**Elastic constant C11, elastic constant C12, Young's modulus and Poisson's ratio of crystals of three elements**

For 8 crystals of three elements, the table gives the elastic constant C11, elastic constant C12, Young's modulus and Poisson's ratio as calculated with rVV10 in the unnamed plane-wave code.

```
crystal	C11 (GPa)	C12 (GPa)	Young's modulus (GPa)	Poisson's ratio
Ag2WSe4 (I-42m)	63.2	13.4	33.9	0.2722
InGeTe3 (R-3)	63.5	24.4	33.0	0.2986
GeSb2Se4 (R3m)	84.4	25.9	57.0	0.2563
NbWTe4 (P-6m2)	102.6	31.2	58.1	0.2511
Al2Cd2Se5 (P-3m1)	78.9	35.8	45.9	0.3093
Ti2Se2C (I4/mmm)	217.3	68.8	79.7	0.2464
CuGeO2 (P4/nmm)	143.1	84.7	47.8	0.3286
GeSnO2 (P4/nmm)	95.8	92.9	52.0	0.2977
```

Of all entries, CuGeO2 has the highest Poisson's ratio (0.3286) and Ti2Se2C the lowest Poisson's ratio (0.2464). On the whole, the Poisson's ratio is lower where the Young's modulus is higher. Not all crystals follow this. CuGeO2 has a higher Young's modulus than Ag2WSe4 (47.8 GPa against 33.9 GPa) but a higher Poisson's ratio (0.3286 against 0.2722). Averaged over the 4 crystals that contain germanium, the Poisson's ratio is 0.2953. For the others it is 0.2697.